Crystals of space group Fmm2 that contain chlorine compared by lattice parameter c and volume per atom

Below are calculated values of lattice parameter c and volume per atom for 13 crystals of space group Fmm2 that contain chlorine. The calculations used PBE in VASP. The mean atomic mass is given for reference. It follows from the formula alone.

```
crystal        c (Å)  volume per atom (Å³)  mean atomic mass (u)
Cu3AsP2Cl2    12.311                20.659                 49.80
Cu3SbP2Cl2    12.050                20.785                 55.66
Cu3BiP2Cl2    12.322                20.933                 66.56
Cu2GeP2Cl2    12.776                21.143                 47.51
Cu2SiP2Cl2    13.655                23.884                 41.15
Na3VSb2Cl2    11.351                27.115                 54.29
Na3VP2Cl2     11.957                28.798                 31.59
Na3VAs2Cl2    12.057                29.724                 42.58
Rb2SnBr3Cl3   10.767                34.358                 70.63
Cs2Au2Br3Cl3  10.924                35.292                100.58
Cs2Au2Br5Cl   11.183                36.579                109.47
Rb2Au2I3Cl3   11.418                37.750                105.19
Cs2SnI3Br2Cl  11.697                43.907                106.72
```

The largest lattice parameter c here is 13.655 Å, for Cu2SiP2Cl2. The smallest is 10.767 Å, for Rb2SnBr3Cl3. Crystals with a larger lattice parameter c mostly have a smaller volume per atom. The tendency has exceptions.

Compare Cs2SnI3Br2Cl with Rb2SnBr3Cl3. The lattice parameter c of Cs2SnI3Br2Cl is larger, at 11.697 Å versus 10.767 Å. Its volume per atom, at 43.907 Å³ versus 34.358 Å³, is larger all the same. Cu2SiP2Cl2 too goes against the tendency when set beside Cu3AsP2Cl2. It has the larger lattice parameter c of the two, 13.655 Å compared with 12.311 Å for Cu3AsP2Cl2. Its volume per atom, 23.884 Å³, is larger than the 20.659 Å³ found for Cu3AsP2Cl2. Averaged over the 5 crystals that contain copper, the lattice parameter c is 12.623 Å. Averaged over all others, it is 11.419 Å.